Exercise: band gaps of crystals of three elements

The band gaps of 11 crystals of three elements are given below. These values come from calculations with HSE06@PBE in GPAW. The crystal structures were relaxed beforehand with PBEsol. One column is not a calculated result. The mean atomic mass follows from the formula of each crystal.

| crystal | mean atomic mass (u) | band gap (eV) |
|---|---|---|
| NaGaS2 (I4/mcm) | 39.21 | 3.587 |
| MgZnSe2 (R-3m) | 61.91 | 1.144 |
| Ba4As2O (I4/mmm) | 102.17 | 1.266 |
| Mg2CdO3 (C2/m) | 34.84 | 3.517 |
| Zn2SeS (R3m) | 60.45 | 2.598 |
| K2MgO2 (Immm) | 26.90 | 2.625 |
| GeSnTe2 (R-3m) | 111.63 | 0.360 |
| MgGa2O4 (Imma) | 32.54 | 4.393 |
| Zr3Ge3N8 (R3) | 43.12 | 3.401 |
| Si3Ge6Sn (Cm) | 63.87 | 0.690 |
| ZrCdS3 (R-3c) | 59.96 | 2.165 |

Look at the column for the band gap. Its largest entry, 4.393 eV, is that of MgGa2O4. Its smallest entry, 0.360 eV, is that of GeSnTe2. A tendency appears when we sort by the band gap. As the band gap becomes larger, the mean atomic mass mostly becomes lower. An example against the trend is NaGaS2 compared with K2MgO2. With 3.587 eV against 2.625 eV, NaGaS2 has the larger band gap. Its mean atomic mass, however, is higher: 39.21 u against 26.90 u. Consider only the 3 crystals that contain germanium. Their mean band gap comes to 1.484 eV. The remaining crystals give a mean of 2.662 eV.